**Crystals that contain europium: Fermi velocity and net spin moment per atom**

For 8 crystals that contain europium I ran r2SCAN calculations in VASP. The table shows the resulting Fermi velocity and net spin moment per atom. The crystal structures come from a prior PBE relaxation. The mean atomic mass column comes straight from the chemical formula, not from the calculations.

<table>
<tr><th>crystal</th><th>structure</th><th>mean Fermi velocity (×10⁵ m/s)</th><th>net moment per atom (μB)</th><th>mean atomic mass (u)</th></tr>
<tr><td>EuCuO2</td><td>R-3m</td><td>1.147</td><td>1.500</td><td>61.9</td></tr>
<tr><td>Eu2TeS</td><td>P4/mmm</td><td>1.345</td><td>3.498</td><td>115.9</td></tr>
<tr><td>EuSnN2</td><td>P3m1</td><td>1.489</td><td>1.650</td><td>74.7</td></tr>
<tr><td>EuS</td><td>rock salt</td><td>1.568</td><td>3.497</td><td>92.0</td></tr>
<tr><td>EuSnPN</td><td>P3m1</td><td>1.731</td><td>1.618</td><td>78.9</td></tr>
<tr><td>EuSnAsN</td><td>P3m1</td><td>2.683</td><td>1.778</td><td>89.9</td></tr>
<tr><td>EuCu</td><td>CsCl type</td><td>3.443</td><td>3.658</td><td>107.8</td></tr>
<tr><td>EuSnSbN</td><td>P3m1</td><td>3.849</td><td>1.748</td><td>101.6</td></tr>
</table>

As a rough trend, the entries with a larger net spin moment per atom also have a higher mean atomic mass. One case that doesn't fit is EuSnN2 compared with EuSnPN. The net spin moment per atom of EuSnN2 is 1.650 μB and that of EuSnPN is 1.618 μB, but the mean atomic mass of EuSnN2 (74.7 u) is lower than the 78.9 u of EuSnPN.

The net spin moment per atom of Eu2TeS (3.498 μB) is very close to that of EuS (3.497 μB). Their mean atomic mass is not: I get 115.9 u and 92.0 u. I get a mean net spin moment per atom of 1.699 μB for the 4 crystals that contain tin and 3.038 μB for all others. Going down the group (EuSnPN 1.618 μB, EuSnAsN 1.778 μB, EuSnSbN 1.748 μB), the net spin moment per atom doesn't change in one direction all the way.